### Computed band gap and formation energy for crystals that contain selenium

In the following table, 7 crystals that contain selenium are compared by their band gap and formation energy, as calculated with r2SCAN in VASP.

| crystal | band gap (eV) | formation energy (eV/atom) |
|---|---|---|
| Mg6Se5S (Cm) | 3.39 | −1.50 |
| Na3SbSe4 (I-43m) | 1.42 | −0.89 |
| MnBe3Se4 (P-43m) | 2.02 | −0.88 |
| Mg4As2Se (P-6m2) | 1.08 | −0.78 |
| NaSbSe2 (Pmmn) | 0.25 | −0.73 |
| Ga2Te2Se (Cc) | 1.59 | −0.50 |
| Cd2Ge2Te3Se (Pmmm) | 0.00 | −0.22 |

The highest formation energy belongs to Cd2Ge2Te3Se (−0.22 eV/atom), the lowest to Mg6Se5S (−1.50 eV/atom). In most cases, a crystal with a larger band gap than another has the lower formation energy of the two. Against this tendency, the formation energy of Ga2Te2Se is higher than that of Mg4As2Se, −0.50 eV/atom as opposed to −0.78 eV/atom, even though Ga2Te2Se has the larger band gap of the two (1.59 eV as opposed to 1.08 eV).